Crystals of four elements: elastic constant C44, elastic constant C13 and Young's modulus

Below are the elastic constant C44, elastic constant C13 and Young's modulus of 14 crystals of four elements. All values come from PBEsol calculations run in the unnamed code.

```
crystal      structure  C44 (GPa)  C13 (GPa)  Young's modulus (GPa)
Zn2Ni2SbAs        P4mm         57         87                  128.0
ScInCdO4           R3m         26         96                  101.0
ZrHfSi2S8        I-4m2         48         62                  113.3
Ba2TaSbO6       P4/mmm         47         64                  168.2
Al2InSbAs2        P3m1         25         33                   73.0
CaCdSn2P4          I-4         22         50                   42.6
ZrNb3Al2C2        P3m1        132        109                  281.0
HgSnPb2Te4      P4/mmm          9         19                   49.1
Mg6TeSeO12         R-3         79         81                  186.8
HgPbSeS         P4/mmm         16         36                   61.9
In2CuAsS2        I-4m2         33         56                   66.9
Mg8TeSe4S3        R-3m         45         37                  109.8
VIrRuGe           P4mm         72        216                  233.3
Al3GaIn2Sb6       P3m1         20         25                   63.9
```

As a rule, a higher elastic constant C13 goes along with a higher elastic constant C44 in this table. Against this trend, ScInCdO4 has a higher elastic constant C13 than ZrHfSi2S8 (96 GPa and 62 GPa), but its elastic constant C44 of 26 GPa is lower than the 48 GPa of ZrHfSi2S8. Ranked by elastic constant C13, VIrRuGe stands at the top with 216 GPa and HgSnPb2Te4 at the bottom with 19 GPa.